The table lists the electron affinity and band gap of 6 sheets that contain selenium, calculated with HSE03 in VASP 6.6.1. The structures come from a prior relaxation with rev-vdW-DF2.

| crystal | form | electron affinity (eV) | band gap (eV) |
|---|---|---|---|
| Sn2SeS | 2 layers | 3.49 | 1.11 |
| GeSe | 3 layers | 3.50 | 1.26 |
| Pb2TeSe | single layer | 3.39 | 1.20 |
| ZrSn2Se6 | single layer | 5.55 | 0.77 |
| Ge2TeSe | single layer | 3.59 | 0.80 |
| Sn2TeSe | single layer | 3.55 | 0.58 |

Crystals with a larger band gap mostly have a smaller electron affinity. GeSe and Sn2SeS go against this tendency: GeSe has the larger band gap (1.26 eV against 1.11 eV), yet its electron affinity is larger (3.50 eV against 3.49 eV). Of all entries, ZrSn2Se6 reaches the largest electron affinity (5.55 eV), while Pb2TeSe stays at the smallest (3.39 eV). The mean electron affinity is 4.20 eV for the 3 crystals that contain tin and 3.49 eV for all others.